Given below are formation energy and elastic constant C13 of 18 crystals that contain copper, as calculated with PET-OMat-S using UPET 0.3.1. Calculations of this kind do not show whether all of these crystals can be made. Some exist only on paper.

| crystal | structure | formation energy (eV/atom) | C13 (GPa) |
|---|---|---|---|
| Co2NiCu | I4/mmm | 0.107 | 142.97 |
| Al4CoNiCu2 | P4/mmm | −0.429 | 120.95 |
| InCuSe2 | I-42d | −0.436 | 46.18 |
| Ti2Cu2Ag | R3m | 0.099 | 84.88 |
| Cu5Ru | R-3m | 0.485 | 42.18 |
| Al3Cu2Pt | P4/mmm | −0.449 | 117.76 |
| CrInCoCu | P4mm | 0.318 | 87.56 |
| CoCuSn2 | P-3m1 | −0.034 | 64.55 |
| CuAg | P3m1 | 0.101 | 76.22 |
| CuAuI2 | R3m | −0.132 | 28.48 |
| NiCuTeSe | R3m | −0.076 | 70.49 |
| Y2Ga8Cu | P4/mmm | −0.411 | 43.84 |
| Al3CoNiCu | P3m1 | −0.477 | 75.64 |
| Li4CuAgBi2 | R3m | −0.306 | 18.70 |
| Ga3CoCu | P3m1 | −0.219 | 56.15 |
| In2FeCu4W | R-3m | 0.362 | 91.90 |
| Al6CuPt | P-6m2 | −0.250 | 62.24 |
| CuAgSn | I4/mmm | 0.024 | 66.42 |

The formation energy ranges from −0.477 eV/atom for Al3CoNiCu to 0.485 eV/atom for Cu5Ru. Knowing the elastic constant C13 of a crystal here says little about its formation energy. A close match in elastic constant C13 is found for CuAg and Al3CoNiCu, at 76.22 GPa and 75.64 GPa. In formation energy they are clearly apart, at 0.101 eV/atom and −0.477 eV/atom.